We calculated the Fermi velocity and density of states near the Fermi level of 9 crystals that contain molybdenum with LDA in Elk 10.4.9. The table collects the results. Before the calculations, each structure was relaxed with PBEsol. Unlike the other columns, the mean atomic mass follows directly from the formula.

| crystal | mean atomic mass (u) | mean Fermi velocity (×10⁵ m/s) | DOS within 0.2 eV of the Fermi level (states/eV per atom) |
|---|---|---|---|
| MoN (rock salt) | 54.98 | 6.3 | 0.806 |
| Al3Mo (I4/mmm) | 44.22 | 3.1 | 0.770 |
| CrMoN2 (P-3m1) | 43.99 | 4.5 | 0.649 |
| WMo3 (P2/m) | 117.92 | 7.2 | 0.591 |
| WMo2 (Fmmm) | 125.25 | 7.8 | 0.550 |
| WMo (P4/nmm) | 139.90 | 5.2 | 0.521 |
| W2Mo (I4/mmm) | 154.54 | 7.5 | 0.509 |
| WMoC (P3m1) | 97.27 | 6.6 | 0.464 |
| MoC (WC type) | 53.98 | 5.8 | 0.209 |

A higher Fermi velocity mostly goes with a higher mean atomic mass. Compared with WMo, WMoC has the higher Fermi velocity (6.6 ×10⁵ m/s against 5.2 ×10⁵ m/s), yet its mean atomic mass is lower, at 97.27 u against 139.90 u. For the 5 crystals that contain tungsten, the mean Fermi velocity is 6.9 ×10⁵ m/s, compared with 4.9 ×10⁵ m/s for the rest.